The table below listed the outward shift of the neighbours, defect formation energy and maximum shift of a host atom of 11 point defects in crystals that contain hafnium, all calculated with PET-OMat-S+D3(BJ) in UPET 0.3.1.

| crystal | crystal structure | defect | mean outward shift of neighbours (Å) | defect formation energy (eV) | max. shift of a host atom (Å) |
|---|---|---|---|---|---|
| HfSn3S8 | Cm | S vacancy (site 2 of 8), cell of 23 atoms | −0.08 | 1.837 | 1.166 |
| Hf2Se3S | P-3m1 | S-on-Se antisite (site 1 of 3), cell of 36 atoms | −0.04 | −0.552 | 0.038 |
| ZrHf3S8 | C2/m | Zr-on-Hf antisite (site 1 of 2), cell of 24 atoms | 0.02 | 0.111 | 0.018 |
| HfSn2SeS5 | P3m1 | S vacancy (site 2 of 5), cell of 35 atoms | 0.02 | 1.887 | 0.708 |
| HfSeS | Pm | Se vacancy (site 4 of 4), cell of 23 atoms | 0.03 | 3.565 | 0.047 |
| Hf2SeS3 | P3m1 | Se vacancy, cell of 23 atoms | 0.04 | 3.393 | 0.047 |
| Hf2Sn2Se5S3 | Pm | S vacancy (site 2 of 3), cell of 23 atoms | 0.08 | 1.943 | 0.439 |
| HfTi3O8 | P2 | Ti vacancy (site 3 of 3), cell of 23 atoms | 0.11 | 15.436 | 0.271 |
| ZrHf3O8 | P-4m2 | Hf vacancy (site 2 of 2), cell of 47 atoms | 0.16 | 16.640 | 0.172 |
| Zr2HfTiO8 | I-4 | Ti vacancy, cell of 47 atoms | 0.26 | 15.000 | 0.267 |
| ZrHf3Se3S5 | Pm | S vacancy (site 4 of 5), cell of 35 atoms | 0.35 | 3.323 | 0.368 |

- Crystals with a higher defect formation energy mostly had a larger outward shift of the neighbours as well, though the tendency was not strict.
- This did not hold for the Ti vacancy in HfTi3O8 and the S vacancy in ZrHf3Se3S5. Although the defect formation energy was higher for the Ti vacancy in HfTi3O8 (15.436 eV) than for the S vacancy in ZrHf3Se3S5 (3.323 eV), the outward shift of the neighbours of the Ti vacancy in HfTi3O8 (0.11 Å) was smaller than that of the S vacancy in ZrHf3Se3S5 (0.35 Å).
- Another departure appeared when the Se vacancy in HfSeS was compared with the S vacancy in Hf2Sn2Se5S3. Although the Se vacancy in HfSeS had a higher defect formation energy (3.565 eV versus 1.943 eV), the outward shift of the neighbours we obtained for it, 0.03 Å, was smaller than that of the S vacancy in Hf2Sn2Se5S3, which was 0.08 Å.
- At one end of the range stood the Hf vacancy in ZrHf3O8, with a defect formation energy of 16.640 eV, the highest defect formation energy in the table. At the other end stood the S-on-Se antisite in Hf2Se3S, with −0.552 eV.